## Calculated mean nearest-neighbour distance and formation energy of crystals of space group P-6m2

I calculated mean nearest-neighbour distance and formation energy for 10 crystals of space group P-6m2 with LDA, using VASP 6.6.1. The results are collected in the table below. The mean atomic mass is not a result of the calculations. It follows directly from the formula.

```
crystal,mean atomic mass (u),mean nearest-neighbour distance (Å),formation energy (eV/atom)
TiIn2FeO6,42.9,1.96,-2.163
VCo2MoSb4,94.0,2.54,-0.055
Y4P2S3,57.1,2.67,-1.700
Zr2Nb3N5,53.1,2.22,-1.647
Na2Hg2CS,81.9,2.58,0.416
LaAlO3,42.8,2.07,-3.067
W2TeS3,98.6,2.47,-0.726
Zr3NbN4,52.8,2.22,-1.981
TiW3N4,81.9,2.13,-0.996
GaAlN2,31.2,1.90,-1.076
```

As a rule, the mean atomic mass is higher where the mean nearest-neighbour distance is larger, though not in every case. Y4P2S3 and W2TeS3 are an exception. Y4P2S3 has the larger mean nearest-neighbour distance (2.67 Å against 2.47 Å). Yet its mean atomic mass is lower, at 57.1 u against 98.6 u.